Calculated band gap, shear modulus and elastic constant C11, crystals that contain oxygen

Below are 18 crystals that contain oxygen with their band gap, shear modulus and elastic constant C11. All values are calculated: PBEsol, run in SIESTA.

| crystal | band gap (eV) | shear modulus (GPa) | C11 (GPa) |
|---|---|---|---|
| ZnSO4 (F-43m) | 4.7 | 6 | 83.23 |
| LiYO2 (I4_1/amd) | 4.4 | 53 | 228.88 |
| LiNbO3 (R-3) | 3.8 | 44 | 219.02 |
| SrHfO3 (cubic perovskite) | 3.6 | 107 | 376.84 |
| Sc3BiO6 (R3) | 2.9 | 68 | 278.04 |
| HfPbO3 (cubic perovskite) | 2.4 | 97 | 365.65 |
| Na3IO (Pm-3m) | 2.2 | 23 | 61.03 |
| LiTaO2 (P6_3/mmc) | 1.9 | 121 | 483.24 |
| SrTiO3 (P4/mbm) | 1.8 | 121 | 348.69 |
| TiO2 (Pa-3) | 1.4 | 106 | 431.67 |
| LiAg3O2 (R-3m) | 1.0 | 3 | 74.59 |
| MgSnO3 (cubic perovskite) | 0.8 | 71 | 305.90 |
| CdO (P4_2/mnm) | 0.0 | 15 | 96.64 |
| BaNbO3 (cubic perovskite) | 0.0 | 101 | 361.47 |
| MgMnO2 (P3m1) | 0.0 | 29 | 163.81 |
| BaFeO3 (cubic perovskite) | 0.0 | 103 | 263.57 |
| Cu3IO (Pm-3m) | 0.0 | 8 | 112.70 |
| SrCuO2 (P4/mmm) | 0.0 | 75 | 271.50 |

Averaged over the 3 crystals that contain strontium, the shear modulus is 101 GPa. For the others it is 57 GPa. The elastic constant C11 and the shear modulus tend to rise together in this table. One exception: MgSnO3 has a higher elastic constant C11 than BaFeO3, 305.90 GPa against 263.57 GPa, but its shear modulus is lower, 71 GPa against 103 GPa. A further case is TiO2 and SrTiO3. TiO2 has a higher elastic constant C11 than SrTiO3 (431.67 GPa vs. 348.69 GPa), while its shear modulus is lower (106 GPa vs. 121 GPa).